Calculated values of the ionisation energy, band gap and electron affinity for 14 films with (110) faces are summarized below. The calculations used LDA as implemented in GPAW.

```
crystal	crystal structure	film	ionisation energy (eV)	band gap (eV)	electron affinity (eV)
SiO2(110)	I-4	6.2 Å	8.166	3.5	4.70
CaF2(110)	fluorite	3.8 Å	7.603	6.2	1.43
CdF2(110)	fluorite	9.4 Å	7.585	2.8	4.74
Sc2Si2O7(110)	C2/m	15.1 Å	7.502	4.1	3.37
CsRb2Cl3(110)	–	8 Å, Rb at the surface	5.833	4.1	1.69
GaP(110)	zinc blende	5.8 Å	5.579	0.3	5.29
RbBr(110)	CsCl type	22.4 Å	5.438	3.7	1.71
ZnSnP2(110)	I-42d	7.9 Å	5.302	0.6	4.75
AlSb(110)	zinc blende	19.5 Å	5.032	0.6	4.44
Sn(110)	diamond	4.7 Å, H-capped	5.022	1.3	3.70
PbTe(110)	rock salt	18.1 Å	4.874	0.5	4.33
Si(110)	diamond	9.6 Å, H-capped	4.795	0.9	3.87
InSb(110)	zinc blende	13.7 Å	4.701	0.5	4.21
KNaH2(110)	P4/mmm	15.4 Å	3.808	2.4	1.44
```

The electron affinity and the band gap broadly move in opposite directions: a larger electron affinity usually goes with a smaller band gap. An example that departs from the trend is SiO2(110). Its electron affinity of 4.70 eV lies above the 3.87 eV of Si(110), yet its band gap is larger: 3.5 eV against 0.9 eV.

A further exception is found for CdF2(110) and InSb(110): CdF2(110) has the larger electron affinity (4.74 eV against 4.21 eV), yet its band gap of 2.8 eV is larger than the value of 0.5 eV for InSb(110). The largest band gap in the table belongs to CaF2(110) (6.2 eV), and the smallest to GaP(110) (0.3 eV). CaF2(110) and KNaH2(110) have nearly the same electron affinity, 1.43 eV and 1.44 eV, but clearly different band gaps, 6.2 eV and 2.4 eV.